# Calculated minimum direct gap and mean nearest-neighbour distance of crystals of four elements

Below are 18 crystals of four elements. Their minimum direct gap and mean nearest-neighbour distance come from calculations with r2SCAN+D3(BJ) in GPAW 26.7.0.

```
crystal      structure  minimum direct gap (eV)  mean nearest-neighbour distance (Å)
ScH4NF4         I4/mcm                     6.88                                1.504
ZnBeTeSe          Pmm2                     1.96                                2.369
BaCuSeF         P4/nmm                     1.73                                2.573
WMoSe2S2          P3m1                     1.47                                2.446
ZrSn3Se4S4       P-3m1                     1.37                                2.629
Al2BAs2P         I-4m2                     1.34                                2.255
Y2Bi2Te3Se3         Cm                     1.25                                2.924
Zn3HgSe2S2        P3m1                     1.22                                2.399
CuBiPCl           P3m1                     1.20                                2.594
W2Te2SeS          P3m1                     1.18                                2.558
Ga3InSe3S         P3m1                     1.12                                2.470
AlGaSbAs           R3m                     0.97                                2.502
Ga3CuP2Se2       P-4m2                     0.88                                2.370
BiSbTeSe2          R3m                     0.78                                2.899
CaMg2PN         P4/mmm                     0.75                                2.309
ZnHgSeS           P3m1                     0.74                                2.408
AlInSbAs           R3m                     0.51                                2.545
CdHgTeSe          Pmm2                     0.19                                2.706
```

There is no clear trend between mean nearest-neighbour distance and minimum direct gap in this set of crystals. The minimum direct gap is largest for ScH4NF4, at 6.88 eV. It is smallest for CdHgTeSe, at 0.19 eV.